Here are 8 films that contain silicon with their density of states near the Fermi level, surface energy and work function. Every value was computed with PBEsol, and the runs were done in GPAW 26.7.0.

| crystal | crystal structure | film | DOS within 0.2 eV of the Fermi level (states/eV per atom) | surface energy (J/m²) | work function (eV) |
|---|---|---|---|---|---|
| WMoSi4(100) | C2/m | 11.7 Å | 0.41 | 2.72 | 4.49 |
| CoNiMoSi3(11-20) | R3m | 5.7 Å | 0.74 | 2.15 | 4.63 |
| NbSiAs(100) | P4/nmm | 13.9 Å | 0.38 | 2.09 | 4.47 |
| TiIrSi2(010) | Pmc2_1 | 13.9 Å | 0.64 | 1.82 | 4.76 |
| PdSi(001) | Pnma | 15.2 Å | 0.37 | 1.80 | 4.69 |
| MoSi2C3(010) | Imm2 | 9.6 Å | 0.35 | 1.73 | 5.24 |
| CoRuSiGe(110) | P4mm | 8.8 Å | 0.90 | 1.45 | 4.82 |
| CoPtSi2(001) | P2_1 | 9.4 Å | 0.57 | 1.40 | 5.07 |

WMoSi4(100) stands out with the highest surface energy in the table (2.72 J/m²), and CoPtSi2(001) has the lowest surface energy (1.40 J/m²). There is a general tendency for a higher surface energy to come with a smaller work function, with some exceptions. Compare WMoSi4(100) with NbSiAs(100): the surface energy is higher for WMoSi4(100) (2.72 J/m² against 2.09 J/m²), while the work function is larger (4.49 eV against 4.47 eV). Splitting the table helps here: crystals that contain molybdenum (3 of them) average 2.20 J/m² in surface energy, the remaining ones 1.71 J/m².